These are my PET-OMat-S results from UPET for 10 crystals that contain cadmium, listing the longitudinal speed of sound, Young's modulus and density of each.

| crystal | structure | longitudinal speed of sound (km/s) | Young's modulus (GPa) | density (g/cm³) |
|---|---|---|---|---|
| Zn3CdS4 | P-43m | 4.96 | 75.96 | 4.20 |
| Zn2Cd3Te2Se2S | Cm | 3.61 | 47.67 | 5.29 |
| MgCd3HgSe5 | Cm | 3.45 | 40.98 | 5.39 |
| MgZnCd2Te4 | Amm2 | 3.31 | 37.94 | 5.02 |
| MgZnCd2Te4 | Pmm2 | 3.31 | 37.51 | 5.02 |
| ZnCdTe2 | R3m | 3.28 | 42.48 | 5.46 |
| Cd5Te3SeS | Pm | 3.28 | 37.62 | 5.33 |
| Cd5Te4Se | Imm2 | 3.15 | 36.69 | 5.47 |
| ZnCd2Hg3Te3S3 | Cm | 3.12 | 40.28 | 6.24 |
| CdTe | wurtzite | 3.00 | 33.93 | 5.48 |

The density ranges from 4.20 g/cm³ for Zn3CdS4 up to 6.24 g/cm³ for ZnCd2Hg3Te3S3. I see a tendency for a higher density to come with a lower longitudinal speed of sound, with a few entries that don't follow it. I'd point to Zn2Cd3Te2Se2S and MgZnCd2Te4 (Amm2) as one exception. The density is 5.29 g/cm³ for Zn2Cd3Te2Se2S and 5.02 g/cm³ for MgZnCd2Te4 (Amm2), while the longitudinal speed of sound is 3.61 km/s for Zn2Cd3Te2Se2S and 3.31 km/s for MgZnCd2Te4 (Amm2), so the longitudinal speed of sound of Zn2Cd3Te2Se2S is higher despite its higher density.